Calculated degree of spin polarisation near the Fermi level, density of states near the Fermi level and maximum atomic spin moment of crystals of space group P4/mmm that contain nickel

We calculated the degree of spin polarisation near the Fermi level, density of states near the Fermi level and maximum atomic spin moment of 9 crystals of space group P4/mmm that contain nickel using PBE as implemented in FLEUR, and the results are collected in the following table. The mean atomic mass requires no calculation, as it is fixed by the chemical formula.

<table>
<tr><th>crystal</th><th>mean atomic mass (u)</th><th>degree of spin polarisation (%)</th><th>DOS within 0.2 eV of the Fermi level (states/eV per atom)</th><th>max. spin moment of an atom (μB)</th></tr>
<tr><td>CoNiSn2</td><td>88.8</td><td>40.82</td><td>0.74</td><td>0.539</td></tr>
<tr><td>CoNiB2</td><td>34.8</td><td>20.63</td><td>0.45</td><td>0.581</td></tr>
<tr><td>FeNiN</td><td>42.8</td><td>12.07</td><td>0.74</td><td>2.270</td></tr>
<tr><td>BeFeNi2</td><td>45.6</td><td>20.70</td><td>0.52</td><td>2.624</td></tr>
<tr><td>Fe3Ni2</td><td>57.0</td><td>34.34</td><td>0.68</td><td>2.664</td></tr>
<tr><td>Mn4FeNi5</td><td>56.9</td><td>56.71</td><td>0.71</td><td>3.456</td></tr>
<tr><td>Mn4CoNi5</td><td>57.2</td><td>66.91</td><td>0.92</td><td>3.469</td></tr>
<tr><td>MnNi</td><td>56.8</td><td>57.93</td><td>0.76</td><td>3.510</td></tr>
<tr><td>Mn2NiAu</td><td>91.4</td><td>49.72</td><td>0.70</td><td>3.620</td></tr>
</table>

- In general, a larger maximum atomic spin moment goes along with a higher degree of spin polarisation near the Fermi level in this set.
- Not all pairs follow the trend. For FeNiN, the maximum atomic spin moment is larger than for CoNiSn2 (2.270 μB against 0.539 μB), while the degree of spin polarisation near the Fermi level of FeNiN (12.07 %) is lower than that of CoNiSn2 (40.82 %).
- A further exception concerns Mn2NiAu and Mn4CoNi5: although Mn2NiAu has the larger maximum atomic spin moment (3.620 μB against 3.469 μB), its degree of spin polarisation near the Fermi level of 49.72 % is lower than the 66.91 % found for Mn4CoNi5.
- For the 4 crystals that contain manganese, the mean degree of spin polarisation near the Fermi level amounts to 57.82 %, whereas the other crystals have a mean of 25.71 %.
- The degree of spin polarisation near the Fermi level is highest for Mn4CoNi5 (66.91 %) and lowest for FeNiN (12.07 %).